Table of Drude plasma energy and electron–phonon coupling constant for crystals of three elements

The Drude plasma energy and electron–phonon coupling constant in this table rest on calculations with r2SCAN in the unnamed code and cover 13 crystals of three elements.

| crystal | structure | Drude plasma energy (eV) | electron–phonon coupling λ |
|---|---|---|---|
| HfTiN2 | P4/mmm | 7.9 | 1.1 |
| ScHfAl | P4/nmm | 2.8 | 0.6 |
| ZrMoSi | Fmmm | 3.6 | 0.6 |
| Al4CuIr | I422 | 5.8 | 0.6 |
| TiTaSi4 | Amm2 | 4.2 | 0.5 |
| BaAl3Cu | I4mm | 5.0 | 0.5 |
| TiMoSi4 | P4/mmm | 4.5 | 0.5 |
| TiMoN | P3m1 | 5.0 | 0.5 |
| HfRu2Si2 | I4/mmm | 5.2 | 0.4 |
| NiAuSn2 | P-3m1 | 6.4 | 0.4 |
| BaMgAl3 | I-4m2 | 3.8 | 0.3 |
| TaSiAs | P4/nmm | 2.7 | 0.3 |
| TaW2Mo3 | P4/mmm | 7.0 | 0.2 |

No clear pattern connects the electron–phonon coupling constants in this table with the Drude plasma energies. At 7.9 eV, the Drude plasma energy of HfTiN2 is the highest in the table. The lowest Drude plasma energy belongs to TaSiAs, with 2.7 eV.